### A comparison of substitution energy and maximum gap near the Fermi level across cadmium-doped crystals

This table collects calculated substitution energy and maximum gap near the Fermi level for 7 cadmium-doped crystals. The calculations were carried out in VASP 6.6.1 with PBE+D3(BJ).

\begin{tabular}{lrrrr}
\hline
crystal & crystal structure & defect & substitution energy (eV) & max. gap near the Fermi level (eV) \\
\hline
GaAlAs2 & P-4m2 & Cd-doped, cell of 32 atoms & 1.5 & 0.9 \\
Ga2SeS & P3m1 & Cd-doped, cell of 32 atoms & 1.1 & 0.7 \\
Ga3Te2Se & C2/m & Cd-doped, cell of 36 atoms & 0.7 & 0.7 \\
Ga3InSe3S & P3m1 & Cd-doped, cell of 32 atoms & 0.9 & 0.5 \\
Ga3InSe4 & P3m1 & Cd-doped, cell of 48 atoms & 0.8 & 0.3 \\
GaInSe2 & Pm & Cd-doped, cell of 32 atoms & 0.8 & 0.2 \\
BiSbTe2S & R3m & Cd-doped, cell of 35 atoms & 0.2 & 0.2 \\
\hline
\end{tabular}

Taking the 3 crystals that contain indium on their own gives a mean maximum gap near the Fermi level of 0.3 eV, while the rest of the table averages 0.6 eV. Crystals whose substitution energy is higher mostly turn out to have a larger maximum gap near the Fermi level as well. Cd-doped Ga3InSe3S and Cd-doped Ga3Te2Se are a case where the tendency fails, since Cd-doped Ga3InSe3S has the higher substitution energy (0.9 eV compared with 0.7 eV) but a maximum gap near the Fermi level that is smaller (0.5 eV compared with 0.7 eV).

All defects considered here are neutral, and the energies refer to exchanging atoms with the pure elements.